For 6 crystals of space group I4/mmm that contain oxygen we ran PBEsol calculations in FLEUR. The table shows the resulting maximum atomic spin moment, degree of spin polarisation near the Fermi level and density of states near the Fermi level. Unlike the other columns, the mean atomic mass is taken from the formula and not from the calculations.

| crystal | max. spin moment of an atom (μB) | degree of spin polarisation (%) | DOS within 0.2 eV of the Fermi level (states/eV per atom) | mean atomic mass (u) |
|---|---|---|---|---|
| Sr2IrS2O2 | 0.26 | 16 | 0.65 | 66.23 |
| La2NiO4 | 0.68 | 71 | 0.45 | 57.22 |
| Pr2CuO4 | 1.73 | 96 | 1.94 | 58.48 |
| Nd2MnO4 | 2.90 | 85 | 2.01 | 58.20 |
| Nd2BiO2 | 3.03 | 97 | 5.06 | 105.89 |
| Sm2CuO4 | 5.03 | 95 | 1.65 | 61.18 |

Among these crystals, Sm2CuO4 has the largest maximum atomic spin moment (5.03 μB) and Sr2IrS2O2 the smallest (0.26 μB). Crystals with a larger maximum atomic spin moment tend to have a higher degree of spin polarisation near the Fermi level as well, though not in every case. Compare Nd2MnO4 with Pr2CuO4: Nd2MnO4 has a larger maximum atomic spin moment (2.90 μB versus 1.73 μB), and still its degree of spin polarisation near the Fermi level of 85 % is lower than the 96 % of Pr2CuO4.